This table gives calculated values of lattice parameter a, formation energy and band gap for 13 crystals of space group Fd-3m that contain nitrogen. The calculations were done with PBEsol in Quantum ESPRESSO 7.5. Only the mean atomic mass column was not calculated in this way: it is taken from the formula.

```
crystal  a (Å)  mean atomic mass (u)  formation energy (eV/atom)  band gap (eV)
YScN2     9.33                  40.5                      -1.941          0.000
TiCrN2    8.29                  32.0                      -1.251          0.000
Zr2CN     9.23                  52.1                      -1.496          0.000
Nb2CN     8.84                  53.0                      -0.955          0.000
Fe3N4     7.84                  31.9                      -0.001          0.000
ZrNbN2    8.93                  53.0                      -1.602          0.000
Sn3N4     9.04                  58.9                       0.045          0.490
Zr3N4     9.08                  47.1                      -1.659          0.496
ScAlN2    8.54                  25.0                      -1.664          0.774
Hf3N4     9.02                  84.5                      -1.784          0.822
ScGaN2    8.70                  35.7                      -1.102          1.315
Ge3N4     8.23                  39.1                      -0.141          2.114
Si3N4     7.75                  20.0                      -1.195          3.278
```

As a rule, crystals with a larger lattice parameter a also have a higher mean atomic mass, though there are exceptions. Not every pair follows this. The mean atomic mass of YScN2 (40.5 u) is lower than that of Hf3N4 (84.5 u), even though YScN2 has a larger lattice parameter a, 9.33 Å against 9.02 Å. Averaged over the 3 crystals that contain zirconium, the lattice parameter a is 9.08 Å, compared with 8.56 Å for the remaining crystals. It is worth knowing that PBEsol usually underestimates band gaps compared with measurements.